Calculated maximum shift of a host atom and defect formation energy for point defects in crystals that contain arsenic

Listed here are 11 point defects in crystals that contain arsenic with their maximum shift of a host atom and defect formation energy, as calculated with r2SCAN in VASP 6.6.1.

<table>
<tr><th>crystal</th><th>crystal structure</th><th>defect</th><th>max. shift of a host atom (Å)</th><th>defect formation energy (eV)</th></tr>
<tr><td>BAsO4</td><td>I-4</td><td>As-on-B antisite, cell of 30 atoms</td><td>0.79</td><td>5.58</td></tr>
<tr><td>Ga8Sb2As3P3</td><td>Pm</td><td>P vacancy (site 3 of 3), cell of 31 atoms</td><td>0.56</td><td>3.31</td></tr>
<tr><td>GaBAsP</td><td>P3m1</td><td>Ga interstitial, cell of 37 atoms</td><td>1.39</td><td>2.47</td></tr>
<tr><td>GaAlAs2</td><td>Cm</td><td>H interstitial, cell of 33 atoms</td><td>0.38</td><td>1.94</td></tr>
<tr><td>Ga2In3Sb2As3</td><td>R3m</td><td>In-on-Sb antisite (next to 3 Ga and 1 In), cell of 30 atoms</td><td>0.05</td><td>1.65</td></tr>
<tr><td>Tl3AsSe3</td><td>R3m</td><td>Se vacancy, cell of 27 atoms</td><td>0.68</td><td>1.59</td></tr>
<tr><td>AlGaIn2SbAs3</td><td>Pm</td><td>In-on-Sb antisite, cell of 32 atoms</td><td>0.44</td><td>1.35</td></tr>
<tr><td>AlAs</td><td>zinc blende</td><td>Li interstitial, cell of 55 atoms</td><td>0.06</td><td>0.39</td></tr>
<tr><td>PtSbAs</td><td>P2_13</td><td>Sb-on-As antisite, cell of 48 atoms</td><td>0.12</td><td>0.30</td></tr>
<tr><td>In4Sb2AsP</td><td>R3m</td><td>P-on-As antisite, cell of 32 atoms</td><td>0.07</td><td>0.18</td></tr>
<tr><td>In2AsP</td><td>R3m</td><td>As-on-P antisite, cell of 28 atoms</td><td>0.06</td><td>-0.06</td></tr>
</table>

Where one crystal has a larger maximum shift of a host atom than another, its defect formation energy is usually higher too. The defect formation energy of the Sb-on-As antisite in PtSbAs is lower than that of the In-on-Sb antisite in Ga2In3Sb2As3 (0.30 eV against 1.65 eV), even though the Sb-on-As antisite in PtSbAs has the larger maximum shift of a host atom (0.12 Å against 0.05 Å). Of the crystals listed, the As-on-B antisite in BAsO4 has the highest defect formation energy, 5.58 eV, and the As-on-P antisite in In2AsP the lowest, -0.06 eV. Taking only the 4 crystals that contain indium, I get a mean defect formation energy of 0.78 eV. For the rest the mean is 2.23 eV.

Defect energies in this entry are for neutral defects whose atoms are exchanged with the pure elements.